Using VASP and PBEsol, we obtained the degree of spin polarisation near the Fermi level and Fermi velocity of 12 crystals of three elements, listed in the table that follows.

```
crystal,structure,degree of spin polarisation (%),mean Fermi velocity (×10⁵ m/s)
MnNi2Ge,Heusler,25.7,3.997
MnAl2Ni,P4/mmm,41.0,3.475
ZnNiPt2,P4/mmm,0.5,3.373
LaMg2Mn,P4/mmm,13.0,3.311
Al2CoNi,P4mm,7.1,3.262
Ni2PdPt,P2/m,67.4,2.585
CrMoN2,P3m1,40.1,2.575
TiVFe2,P4/mmm,58.5,2.492
Mn2PBr,R-3m,28.2,2.467
TbZn2Al,Heusler,83.2,1.286
NdBC,I4mm,82.3,0.808
NaPrS2,R-3m,100.0,0.465
```

At the top end of the degree of spin polarisation near the Fermi level values sits NaPrS2 with 100.0 %. At the bottom end is ZnNiPt2 with 0.5 %. Broadly, where the degree of spin polarisation near the Fermi level is higher, the Fermi velocity is lower. One departure concerns MnAl2Ni and Al2CoNi. With 41.0 %, MnAl2Ni has a higher degree of spin polarisation near the Fermi level than Al2CoNi with 7.1 %, but its Fermi velocity is higher: 3.475 ×10⁵ m/s compared with 3.262 ×10⁵ m/s. Averaged over the 5 crystals that contain nickel, the degree of spin polarisation near the Fermi level is 28.3 %. For the remaining crystals it is 57.9 %.